## Computed shear modulus, density and elastic constant C12 of crystals that contain carbon

Below you find the shear modulus, density and elastic constant C12 for 6 crystals that contain carbon. The numbers are calculated values. We used PBE in GPAW.

| crystal | structure | shear modulus (GPa) | density (g/cm³) | C12 (GPa) |
|---|---|---|---|---|
| Sn5C3 | P-43m | 36.07 | 6.3 | 62 |
| SiPbC2 | R3m | 92.42 | 7.5 | 70 |
| Si4SnC5 | P3m1 | 149.61 | 4.2 | 92 |
| WSiC2 | P3m1 | 110.24 | 8.4 | 129 |
| Ta4GeC3 | P-43m | 15.19 | 10.5 | 134 |
| ZrTiC2 | P4/mmm | 166.73 | 5.8 | 136 |

Of all crystals here, Ta4GeC3 has the highest density: 10.5 g/cm³. Si4SnC5 has the lowest density: 4.2 g/cm³. Compare the shear modulus with the density. On the whole, a higher shear modulus comes with a lower density. Compare WSiC2 with Sn5C3. The shear modulus is 110.24 GPa for WSiC2 and 36.07 GPa for Sn5C3. By the tendency, you would expect the opposite of what we find: the density of WSiC2 is higher, 8.4 g/cm³ against 6.3 g/cm³.